Comparing films with (11-20) faces by ionisation energy, electron affinity and band gap

The table brings together 15 films with (11-20) faces and their ionisation energy, electron affinity and band gap, every figure the result of a calculation with LDA, run in SIESTA.

| crystal | crystal structure | film | ionisation energy (eV) | electron affinity (eV) | band gap (eV) |
|---|---|---|---|---|---|
| KYF4(11-20) | R-3m | 4.0 Å | 8.0 | 0.871 | 7.1 |
| Ba2PCl(11-20) | R-3m | 9.1 Å | 2.7 | 1.466 | 1.2 |
| Li2S(11-20) | P6_3/mmc | 9.7 Å | 5.0 | 2.030 | 3.0 |
| NaTlF2(11-20) | R-3m | 5.2 Å | 4.9 | 2.571 | 2.3 |
| NaAlSeS(11-20) | R3m | 9.0 Å | 4.8 | 3.013 | 1.8 |
| Ge3Sn(11-20) | P3m1 | 8.4 Å, H-capped | 4.7 | 3.482 | 1.2 |
| Zn2CdSe3(11-20) | P3m1 | 4.0 Å | 6.1 | 3.548 | 2.5 |
| AlGaPN(11-20) | P3m1 | 6.9 Å | 5.3 | 3.646 | 1.6 |
| InAs(11-20) | wurtzite | 4.3 Å | 5.4 | 3.671 | 1.7 |
| Zn2SeS(11-20) | P3m1 | 7.8 Å | 6.3 | 3.671 | 2.6 |
| GaInSb2(11-20) | P3m1 | 8.9 Å | 4.9 | 3.883 | 1.0 |
| Pb2TeSe(11-20) | R-3m | 8.9 Å | 4.9 | 4.025 | 0.9 |
| GeSn2C(11-20) | R3m | 5.9 Å | 4.5 | 4.284 | 0.2 |
| InSb(11-20) | wurtzite | 6.9 Å | 5.0 | 4.339 | 0.7 |
| GeTe(11-20) | – | 13 Å, Ge at the surface | 5.1 | 4.374 | 0.7 |

On the whole, crystals with a larger band gap have a smaller electron affinity, though the rule is not strict. The trend is not without exceptions. The band gap of Zn2SeS(11-20) is larger than that of Ba2PCl(11-20), 2.6 eV compared with 1.2 eV, but the electron affinity of Zn2SeS(11-20) is larger: 3.671 eV against 1.466 eV. The 3 crystals that contain germanium have a mean band gap of 0.7 eV, against 2.2 eV for the rest. No crystal in the table has a band gap above that of KYF4(11-20), which comes to 7.1 eV, and none falls below that of GeSn2C(11-20), at 0.2 eV.